Using the unnamed code with PBEsol, we calculated the change in volume per atom and distance to the site's neighbours of 10 point defects in crystals that contain tellurium. The table summarizes the values.

\begin{tabular}{lrrrr}
\hline
crystal & crystal structure & defect & change in volume (\%) & mean distance to neighbours (Å) \\
\hline
MgCu2GeTe4 & I-42m & 12.5\% As & -3.175 & 2.420 \\
Ga2Te3 & I4\_1md & As-doped, cell of 30 atoms & -1.062 & 2.408 \\
Hg5Te2Se2S & Cm & Al-doped, cell of 30 atoms & -0.817 & 2.511 \\
SnTe & rock salt & Cu-doped, cell of 32 atoms & -0.548 & 2.940 \\
Zn4Hg2Te3Se3 & P3m1 & Sb-doped, cell of 36 atoms & -0.545 & 2.578 \\
CdTe & wurtzite & V-doped, cell of 36 atoms & -0.498 & 2.672 \\
In2CdTe4 & I-4 & Sb-doped, cell of 35 atoms & 0.454 & 2.978 \\
Cu2HgSiTe4 & I-42m & Br-doped, cell of 32 atoms & 1.028 & 2.869 \\
ZnCd2Te3 & Imm2 & Sb-doped, cell of 30 atoms & 2.672 & 2.982 \\
In3CuAs2Te2 & P-4m2 & Hg-doped, cell of 32 atoms & 2.678 & 2.809 \\
\hline
\end{tabular}

In most cases, a larger change in volume per atom goes together with a larger distance to the site's neighbours. Comparing Hg-doped In3CuAs2Te2 with Sb-doped In2CdTe4 shows an exception. The change in volume per atom of Hg-doped In3CuAs2Te2 is larger (2.678 % against 0.454 %), while its distance to the site's neighbours is smaller (2.809 Å against 2.978 Å). Of the crystals in the table, 3 contain cadmium. Their mean distance to the site's neighbours is 2.877 Å, while the remaining crystals average 2.648 Å. The distance to the site's neighbours ranges from 2.408 Å for As-doped Ga2Te3 to 2.982 Å for Sb-doped ZnCd2Te3.